This table covers 10 point defects in crystals that contain niobium. Their distance to the site's neighbours and change in volume per atom were calculated in UPET at the PET-OMat-S level.

| crystal | crystal structure | defect | mean distance to neighbours (Å) | change in volume (%) |
|---|---|---|---|---|
| TaNbC | P3m1 | 16.7% V | 2.103 | −1.8 |
| NaNbS2 | P6_3/mmc | Li-doped, cell of 32 atoms | 2.749 | −1.2 |
| Ta2NbC2 | R-3m | V-doped, cell of 35 atoms | 2.076 | −0.8 |
| NbW3B4 | Amm2 | C-doped, cell of 24 atoms | 1.800 | −0.4 |
| NbSi2 | P6_222 | 5.56% As | 2.901 | 0.6 |
| TaNbP2 | Imm2 | 20% Hf, −2% biaxial strain in the (001) plane | 2.564 | 0.9 |
| Li2TaNbO6 | R-3 | Zr-doped, cell of 40 atoms | 2.091 | 1.1 |
| K2NbSbO6 | Amm2 | 16.7% N | 2.058 | 1.6 |
| NbC | rock salt | P-doped, cell of 32 atoms | 2.458 | 3.1 |
| Nb3S4 | P6_3/m | Te-doped, cell of 28 atoms | 2.783 | 3.7 |

Within this set, change in volume per atom and distance to the site's neighbours appear unrelated. In this set, the change in volume per atom is largest for Te-doped Nb3S4 (3.7 %) and smallest for TaNbC with 16.7% V (−1.8 %).